**Computed transverse speed of sound, mean nearest-neighbour distance and Fermi velocity for crystals of space group P4/mmm**

Here we have 15 crystals of space group P4/mmm. For each one, the transverse speed of sound, mean nearest-neighbour distance and Fermi velocity were calculated with PBEsol in VASP 6.6.1.

```
crystal  transverse speed of sound (km/s)  mean nearest-neighbour distance (Å)  mean Fermi velocity (×10⁵ m/s)
TiMoCN                              4.685                                2.129                             6.2
NbMoC2                              4.902                                2.194                             6.9
MnAl2                               4.484                                2.484                             3.8
PdRuSi2                             2.636                                2.552                             5.3
AlCo2Ag                             2.846                                2.599                             1.9
NbCu2Pt                             1.418                                2.651                             3.1
In2CoNi                             2.359                                2.675                             5.0
Ti2PtW                              2.596                                2.702                             4.0
CuAgPt2                             1.823                                2.716                             4.0
TaCu                                2.113                                2.733                             5.3
NbW3                                2.795                                2.753                             8.0
TaNbAg2                             1.812                                2.768                             4.9
AuPd2Sn                             1.679                                2.829                             4.5
InCuAu2                             1.354                                2.835                            11.9
MgCd                                1.470                                3.012                            12.4
```

In the table, NbMoC2 has the highest transverse speed of sound. That value is 4.902 km/s. At the other end sits InCuAu2, with 1.354 km/s. Now compare the transverse speed of sound with the mean nearest-neighbour distance. Crystals whose transverse speed of sound is higher mostly have a smaller mean nearest-neighbour distance. This is a tendency, not a strict rule. Compare NbW3 with NbCu2Pt. The transverse speed of sound is 2.795 km/s for NbW3 and 1.418 km/s for NbCu2Pt. The mean nearest-neighbour distance is 2.753 Å for NbW3 and 2.651 Å for NbCu2Pt. So here the trend breaks, since the mean nearest-neighbour distance of NbW3 is larger. Look at the 4 crystals that contain copper. On average their transverse speed of sound is 1.677 km/s. For the rest it is 2.933 km/s.